**Results for crystals of three elements: minimum direct gap and static permittivity**

Each of the 7 crystals of three elements in the table was calculated with LDA in Quantum ESPRESSO, and the table gives the resulting minimum direct gap and static permittivity.

| crystal | minimum direct gap (eV) | static relative permittivity |
|---|---|---|
| YScN2 (P3m1) | 1.88 | 16.5 |
| BaClF (half-Heusler) | 5.89 | 13.0 |
| ScInN2 (P-4m2) | 2.06 | 12.0 |
| MgSnO3 (R-3) | 3.08 | 10.1 |
| LiHO (P4/nmm) | 4.23 | 9.6 |
| CaClF (P4/nmm) | 5.33 | 9.4 |
| Zn2SeS (P3m1) | 1.46 | 9.3 |

Knowing the minimum direct gap of a crystal in this set says little about its static permittivity. The minimum direct gap ranges from 1.46 eV for Zn2SeS to 5.89 eV for BaClF.